The table below lists the energy above the bulk and mean nearest-neighbour distance of 15 single layers, calculated with rVV10 in Quantum ESPRESSO.

| crystal | energy above the bulk (J/m²) | mean nearest-neighbour distance (Å) |
|---|---|---|
| AlN | 0.55 | 1.81 |
| CuSnO2 | 0.39 | 2.04 |
| SiPbTeC | 0.27 | 2.17 |
| TaS2 | 0.48 | 2.50 |
| NbS2 | 0.46 | 2.50 |
| MgCl2 | 0.23 | 2.52 |
| MoTeS | 0.58 | 2.56 |
| WSe2 | 0.47 | 2.57 |
| HfS2 | 0.36 | 2.59 |
| CdCl2 | 0.25 | 2.68 |
| MoTe2 | 0.46 | 2.77 |
| SiSnTe | 0.56 | 2.96 |
| Ge3SnI8 | 0.26 | 3.07 |
| PbBr2 | 0.24 | 3.07 |
| SnSb2Te4 | 0.44 | 3.10 |

Sorting the entries by energy above the bulk gives no recognizable pattern in the mean nearest-neighbour distance. A close match in energy above the bulk does not mean a close match in mean nearest-neighbour distance: AlN and SiSnTe have 0.55 J/m² and 0.56 J/m², but 1.81 Å and 2.96 Å. The energy above the bulk ranges from 0.23 J/m² for MgCl2 to 0.58 J/m² for MoTeS.